**Crystals that contain potassium: Debye temperature, bulk modulus and density**

For 8 crystals that contain potassium we list here the Debye temperature, bulk modulus and density, which were obtained from calculations with MACE-MPA-0, carried out in MACE 0.3.16.

```
crystal    structure  elastic Debye temperature (K)  bulk modulus (GPa)  density (g/cm³)
KScTi2O6       Fm-3m                            732              182.02              4.0
KSrZrNbO6   P4_2/mmc                            590              153.39              4.8
KSrNb2O6      P4/mmm                            572              162.11              5.0
KTa2AgO6      P4/mmm                            491              186.32              7.7
KNb2BiO6       Fm-3m                            438              156.64              6.5
K4Zn3CdO6         P1                            321               58.20              4.0
K2TlBi3S6       C2/m                            210               36.93              5.5
K2Pd3Te4        Fddd                             96               18.81              5.5
```

Among these crystals the Debye temperature is highest for KScTi2O6, at 732 K, and lowest for K2Pd3Te4, at 96 K. The bulk modulus and the Debye temperature tend to go together: where the bulk modulus is higher, the Debye temperature is mostly higher as well. A departure from this tendency is seen for KTa2AgO6 and KSrZrNbO6. Of the two, KTa2AgO6 has the higher bulk modulus, 186.32 GPa compared with 153.39 GPa, whereas its Debye temperature, 491 K, is lower than the 590 K of KSrZrNbO6.